For 7 crystals that contain oxygen, the table gives the effective electron mass, density and mean nearest-neighbour distance. These are calculated values, obtained with rVV10 in Quantum ESPRESSO.

\begin{tabular}{lrrr}
\hline
crystal & electron mass (mₑ) & density (g/cm³) & mean nearest-neighbour distance (Å) \\
\hline
PbAs2Te2O2 (R-3m) & 0.1 & 7.00 & 2.6143 \\
KTaO3 (cubic perovskite) & 0.4 & 6.83 & 2.1787 \\
BaCaTi2O6 (P4/mmm) & 0.6 & 4.93 & 2.1230 \\
CdCO3 (R-3c) & 0.5 & 4.83 & 1.5055 \\
CaCdC2O6 (R-3) & 0.8 & 3.74 & 1.5093 \\
CaMgC2O6 (R-3) & 1.9 & 2.83 & 1.4874 \\
PH13C16O2 (P-1) & 1.9 & 1.49 & 1.1958 \\
\hline
\end{tabular}

Of all the crystals listed, PbAs2Te2O2 has the largest mean nearest-neighbour distance (2.6143 Å) and PH13C16O2 the smallest (1.1958 Å). Crystals with a larger mean nearest-neighbour distance mostly have a higher density as well, though the trend is not strict. The trend does not hold for CaCdC2O6 and CdCO3. With 1.5093 Å against 1.5055 Å, CaCdC2O6 has the larger mean nearest-neighbour distance, and still its density, at 3.74 g/cm³, is lower than that of CdCO3, at 4.83 g/cm³.